This table holds the lattice parameter a, shear modulus, formation energy and elastic constant C44 that I calculated for 9 crystals with the Heusler structure. The calculations were done with MACE-MPA-0 in MACE.

```
crystal,a (Å),shear modulus (GPa),formation energy (eV/atom),C44 (GPa)
Li2TiAl,6.163,52,0.09,75.8
MnInCo2,6.023,66,0.05,113.6
MnGaCo2,5.743,93,-0.26,146.2
Lu2MgIn,7.400,26,-0.27,47.3
Li2LaGa,6.871,27,-0.27,27.5
LiNi2Sn,5.995,36,-0.28,76.8
MgNi2Ge,5.929,32,-0.29,52.5
Mg2AuAs,6.725,9,-0.40,7.5
Al2CuIr,5.989,41,-0.59,94.3
```

The highest elastic constant C44 in the table belongs to MnGaCo2 (146.2 GPa), the lowest to Mg2AuAs (7.5 GPa). Sorting by elastic constant C44 shows a tendency: the crystals with a higher elastic constant C44 mostly have a higher shear modulus. An exception is Lu2MgIn: its elastic constant C44 (47.3 GPa) is higher than that of Li2LaGa (27.5 GPa), yet its shear modulus (26 GPa) is lower than that of Li2LaGa (27 GPa). Averaged over the 3 crystals that contain magnesium, the elastic constant C44 is 35.8 GPa, against 89.0 GPa for the remaining ones.